**Computed mean nearest-neighbour distance and density for crystals of space group F-43m**

The following table gives calculated values of mean nearest-neighbour distance and density for 10 crystals of space group F-43m. The calculations were carried out in SIESTA at the BLYP level. No calculation was needed for the mean atomic mass, which is obtained directly from the chemical formula.

```json
[
  {"crystal": "TiAlCuIr", "mean nearest-neighbour distance (Å)": 2.679, "density (g/cm³)": 9.28, "mean atomic mass (u)": 82.65},
  {"crystal": "MgZrAlIr", "mean nearest-neighbour distance (Å)": 2.831, "density (g/cm³)": 7.96, "mean atomic mass (u)": 83.68},
  {"crystal": "Be5Pt", "mean nearest-neighbour distance (Å)": 2.240, "density (g/cm³)": 7.32, "mean atomic mass (u)": 40.02},
  {"crystal": "Be5Au", "mean nearest-neighbour distance (Å)": 2.274, "density (g/cm³)": 7.10, "mean atomic mass (u)": 40.34},
  {"crystal": "ZnIn4CuO8", "mean nearest-neighbour distance (Å)": 2.138, "density (g/cm³)": 6.09, "mean atomic mass (u)": 51.16},
  {"crystal": "TiAlNiCu", "mean nearest-neighbour distance (Å)": 2.611, "density (g/cm³)": 5.97, "mean atomic mass (u)": 49.27},
  {"crystal": "Be5Pd", "mean nearest-neighbour distance (Å)": 2.250, "density (g/cm³)": 4.59, "mean atomic mass (u)": 25.25},
  {"crystal": "CsRbGeF6", "mean nearest-neighbour distance (Å)": 2.172, "density (g/cm³)": 3.63, "mean atomic mass (u)": 45.00},
  {"crystal": "CsRbSiF6", "mean nearest-neighbour distance (Å)": 2.067, "density (g/cm³)": 3.42, "mean atomic mass (u)": 40.05},
  {"crystal": "TiGeO4", "mean nearest-neighbour distance (Å)": 1.783, "density (g/cm³)": 2.14, "mean atomic mass (u)": 30.75}
]
```

The mean nearest-neighbour distance spans a range from 1.783 Å for TiGeO4 up to 2.831 Å for MgZrAlIr. Crystals with a larger mean nearest-neighbour distance tend to have a higher density as well, although the trend is not strict. An exception to the trend appears when TiAlNiCu is compared with Be5Pt. The mean nearest-neighbour distance of TiAlNiCu, 2.611 Å, is larger than that of Be5Pt, 2.240 Å, and still its density is lower, 5.97 g/cm³ against 7.32 g/cm³. The same kind of deviation also occurs for Be5Pd relative to ZnIn4CuO8, where a larger mean nearest-neighbour distance (2.250 Å versus 2.138 Å) is accompanied by a density that is lower (4.59 g/cm³ versus 6.09 g/cm³).

It is known that BLYP usually overestimates volumes a little, so the resulting densities are slightly too low.